What follows are calculated density, formation energy and mean nearest-neighbour distance for 18 crystals of space group P2/m. I did the calculations in VASP at the PBE level. Unlike the other columns, the mean atomic mass needs no calculation. The formula determines it.

| crystal | density (g/cm³) | formation energy (eV/atom) | mean nearest-neighbour distance (Å) | mean atomic mass (u) |
|---|---|---|---|---|
| TiTaC2 | 9.775 | −0.830 | 2.1812 | 63.2 |
| NbMoTe2Se2 | 6.367 | −0.461 | 2.6422 | 100.3 |
| CaAl2C2 | 2.650 | 0.145 | 2.0920 | 23.6 |
| EuZnAlP2 | 5.133 | −0.714 | 2.5434 | 61.3 |
| AlCu5 | 7.666 | −0.089 | 2.5680 | 57.5 |
| TiRuW2O8 | 8.017 | −1.987 | 1.9586 | 53.7 |
| Li2VAlO4 | 3.710 | −2.467 | 1.9949 | 19.5 |
| Na2LiSb3S6 | 3.984 | −0.589 | 2.6694 | 50.9 |
| Zr2Ti2Al3Ga | 5.014 | −0.409 | 2.9120 | 53.6 |
| Mg5CuO6 | 4.034 | −2.322 | 2.0700 | 23.4 |
| AlW3 | 15.151 | 0.052 | 2.7000 | 144.6 |
| Ta2S5 | 5.001 | −0.619 | 2.3918 | 74.6 |
| Ba2Mg3Zr2Co2 | 4.683 | 0.101 | 2.8335 | 72.0 |
| Ni3Cu5 | 8.917 | 0.028 | 2.5176 | 61.7 |
| Fe3Co2Pt | 10.758 | −0.070 | 2.4490 | 80.1 |
| BaSrSb4O12 | 5.285 | −1.913 | 2.0929 | 50.2 |
| Ti4Si3Ge | 4.796 | −0.506 | 2.6197 | 43.5 |
| Sn2Pb2P2BrCl | 6.071 | −0.385 | 2.9392 | 103.6 |

AlW3 comes out on top in density at 15.151 g/cm³, while CaAl2C2 sits at the bottom with 2.650 g/cm³. Where the mean atomic mass is higher, the density is mostly higher as well. One case that goes against this is Ta2S5 and TiRuW2O8: Ta2S5 has the higher mean atomic mass of the two (74.6 u against 53.7 u), yet its density of 5.001 g/cm³ is lower than the 8.017 g/cm³ of TiRuW2O8. For Ta2S5 the volume per atom is 24.77 Å³, against 11.13 Å³ for TiRuW2O8. That is what makes Ta2S5 less dense, even with its heavier atoms.